The table below lists change in volume per atom, distance to the site's neighbours and maximum atomic spin moment for 10 point defects in crystals that contain silicon, calculated with r2SCAN+rVV10 in the unnamed plane-wave code.

\begin{tabular}{lrrrrr}
\hline
crystal & crystal structure & defect & change in volume (\%) & mean distance to neighbours (Å) & max. spin moment of an atom (μB) \\
\hline
In2Si2O7 & C2/m & B-doped, cell of 44 atoms & -1.385 & 1.480 & 0.55 \\
Y2Si2O7 & C2/m & V-doped, cell of 33 atoms & 1.726 & 1.778 & 0.77 \\
SiO2 & I-42d & Ga-doped, cell of 48 atoms & 1.571 & 1.813 & 0.13 \\
CuSiO3 & Pmma & 12.5\% Sn & 1.524 & 1.945 & 0.72 \\
SiC & P6\_3mc & Re-doped, cell of 32 atoms & 2.161 & 1.995 & 0.53 \\
Ni2SiO4 & spinel & Cl-doped, cell of 28 atoms & 4.989 & 2.110 & 1.66 \\
Si & Cmcm & Co-doped, cell of 60 atoms & -0.454 & 2.271 & 0.95 \\
CdSiP2 & I-42d & V-doped, cell of 40 atoms & -0.767 & 2.437 & 2.32 \\
CoSi & P2\_13 & Mn-doped, cell of 32 atoms & 1.549 & 2.556 & 3.61 \\
WSi2 & I4/mmm & Mn-doped, cell of 27 atoms & 0.788 & 2.629 & 3.66 \\
\hline
\end{tabular}

Mn-doped WSi2 has the largest distance to the site's neighbours, 2.629 Å, and B-doped In2Si2O7 the smallest, 1.480 Å. Distance to the site's neighbours generally follows maximum atomic spin moment: crystals whose maximum atomic spin moment is larger mostly have a larger distance to the site's neighbours. V-doped Y2Si2O7 and Re-doped SiC do not fit this pattern. Maximum atomic spin moment is larger for V-doped Y2Si2O7 (0.77 μB against 0.53 μB), while its distance to the site's neighbours is smaller (1.778 Å against 1.995 Å). Mean distance to the site's neighbours is 1.825 Å for the 5 crystals that contain oxygen and 2.378 Å for the rest.